For 7 crystals of the NiAs type, the formation energy, density and lattice parameter c were calculated with r2SCAN, using VASP. The results are given in the following table.

```
crystal  formation energy (eV/atom)  density (g/cm³)   c (Å)
NaBr                        −1.8383             3.19  7.4555
CoP                         −0.4414             6.37  4.8341
ScTe                        −1.3522             5.56  6.8938
CoAs                        −0.2043             8.28  4.9847
CoSb                        −0.0578             9.09  5.1551
CoBi                         0.3482            12.05  5.3006
CrP                         −0.3916             5.65  5.9458
```

- A tendency was apparent for the formation energy to be higher in crystals whose density was higher.
- This did not hold for CoP and CrP. The density of CoP, 6.37 g/cm³, exceeded that of CrP, 5.65 g/cm³, but the formation energy of CoP was lower, at −0.4414 eV/atom against −0.3916 eV/atom.
- For the rest of the table the mean density was 4.80 g/cm³, whereas for the 4 crystals that contain cobalt it was 8.95 g/cm³.
- In the series CoP 6.37 g/cm³, CoAs 8.28 g/cm³, CoSb 9.09 g/cm³, CoBi 12.05 g/cm³, where a single element was replaced by the next one down its group, the density rose at each step.
- The density was highest for CoBi, at 12.05 g/cm³, and lowest for NaBr, at 3.19 g/cm³.